Calculated density of states near the Fermi level, density and band gap of crystals that contain sulfur

For 9 crystals that contain sulfur we list here the density of states near the Fermi level, density and band gap, which were obtained from calculations with PBE, carried out in CP2K. The column of mean atomic masses is derived from the formulae and does not depend on the calculations.

| crystal | structure | mean atomic mass (u) | DOS within 0.2 eV of the Fermi level (states/eV per atom) | density (g/cm³) | band gap (eV) |
|---|---|---|---|---|---|
| CuS | zinc blende | 47.80 | 0.848 | 4.45 | 0.00 |
| Hf3Bi2S3 | P-62m | 131.20 | 0.218 | 8.94 | 0.00 |
| CsAlTeS | Pmm2 | 79.89 | 0.103 | 3.64 | 0.00 |
| InS | NiAs type | 73.44 | 0.339 | 5.24 | 0.00 |
| NaTiS2 | R-3m | 33.74 | 0.663 | 3.07 | 0.00 |
| TiS | zinc blende | 39.96 | 1.326 | 3.25 | 0.00 |
| Ti3Pb3S2O2 | C2 | 86.13 | 0.537 | 6.99 | 0.00 |
| LuS | NiAs type | 103.52 | 0.603 | 8.64 | 0.00 |
| WCS | C2/m | 75.97 | 0.407 | 10.60 | 0.00 |

The density broadly follows the mean atomic mass, so that crystals whose mean atomic mass is higher tend to have a density that is higher too. The tendency does not hold everywhere. Compared with InS, CsAlTeS has the higher mean atomic mass (79.89 u against 73.44 u) but a density that is lower, 3.64 g/cm³ against 5.24 g/cm³. That CsAlTeS is less dense than InS despite its heavier atoms follows from the room those atoms occupy. The volume per atom is 36.47 Å³ for CsAlTeS, compared with 23.27 Å³ for InS, and because density equals mean atomic mass over volume per atom, this is the whole reason. Another departure occurs between Ti3Pb3S2O2 and WCS. Here Ti3Pb3S2O2 combines the higher mean atomic mass, 86.13 u as against 75.97 u, with a density of 6.99 g/cm³ that is lower than that of WCS (10.60 g/cm³). The comparison between Ti3Pb3S2O2 and WCS shows that heavier atoms do not by themselves mean a higher density. Each atom in Ti3Pb3S2O2 occupies 20.46 Å³, in WCS only 11.91 Å³, and since density is mean atomic mass divided by volume per atom, this larger volume makes Ti3Pb3S2O2 the less dense of the two. Grouping the crystals shows a mean density of 4.44 g/cm³ for the 3 that contain titanium, set against 6.92 g/cm³ for all the others. Of the crystals listed, WCS has the highest density, 10.60 g/cm³, and NaTiS2 the lowest, at 3.07 g/cm³.